Calculated maximum gap near the Fermi level and maximum atomic spin moment of point defects in crystals that contain aluminium

The table lists maximum gap near the Fermi level and maximum atomic spin moment for 10 point defects in crystals that contain aluminium, calculated with PBE in VASP. The geometries come from an earlier relaxation with PBEsol.

| crystal | crystal structure | defect | max. gap near the Fermi level (eV) | max. spin moment of an atom (μB) |
|---|---|---|---|---|
| Li2AlGaO4 | C2/m | Zn-doped, cell of 32 atoms | 4.4 | 0.13 |
| Al3GaO6 | R3 | Zn-doped, cell of 40 atoms | 4.6 | 0.11 |
| AlInAsP | R3m | As interstitial, cell of 29 atoms | 0.4 | 0.15 |
| V2AlAuO7 | C2 | W-doped, cell of 33 atoms | 1.5 | 0.37 |
| Ca4Al6O13 | I-43m | 3.85% N | 2.2 | 0.54 |
| Al2TeSe | – | 16.7% As, sheet | 1.2 | 0.21 |
| AlN | wurtzite | 6.25% C | 3.5 | 0.28 |
| Al2O3 | R-3c | Al vacancy, cell of 39 atoms | 5.8 | 0.36 |
| Al6Te2Se3S | – | Sb-doped, sheet, cell of 36 atoms | 1.3 | 0.21 |
| Al2AsP | R3m | As vacancy, +1.2% biaxial strain in the (0001) plane, cell of 51 atoms | 1.1 | 0.10 |

Maximum gap near the Fermi level ranges from 0.4 eV for the As interstitial in AlInAsP to 5.8 eV for the Al vacancy in Al2O3. No clear link between maximum gap near the Fermi level and maximum atomic spin moment appears here. Averaged over the 5 crystals that contain oxygen, the maximum gap near the Fermi level is 3.7 eV. Over the remaining crystals it is 1.5 eV.